Distance to the site's neighbours, maximum gap near the Fermi level and change in volume per atom of point defects in crystals that contain cadmium

I ran r2SCAN calculations in VASP for 7 point defects in crystals that contain cadmium. The table gives the resulting distance to the site's neighbours, maximum gap near the Fermi level and change in volume per atom for each of them.

```
crystal	crystal structure	defect	mean distance to neighbours (Å)	max. gap near the Fermi level (eV)	change in volume (%)
MgCdTe2	R3m	As-doped, +0.75% biaxial strain in the (0001) plane, cell of 28 atoms	2.6016	1.702	-0.8
CdS	zinc blende	Sr-doped, cell of 32 atoms	2.8280	1.634	2.3
CdP2	Pna2_1	25% Au	2.4522	1.301	-3.8
ZnCdTe2	R3m	6.25% I	3.0070	1.137	2.3
CaCd2P2	P-3m1	16.7% S	2.8834	1.109	1.0
Cd4TeSeS2	Pmm2	Cl-doped, cell of 32 atoms	2.8023	0.722	1.2
Cd6SeS5	Cm	20% As	2.6427	0.463	1.6
```

Among the 3 crystals that contain sulfur, the change in volume per atom averages 1.7 %. The remaining crystals average −0.3 %. On the whole, distance to the site's neighbours rises with change in volume per atom in this table, though not in every case. Among the exceptions I count Cd6SeS5 with 20% As and CaCd2P2 with 16.7% S. Here the crystal with the larger change in volume per atom, Cd6SeS5 with 20% As (1.6 % against 1.0 %), has the smaller distance to the site's neighbours (2.6427 Å against 2.8834 Å).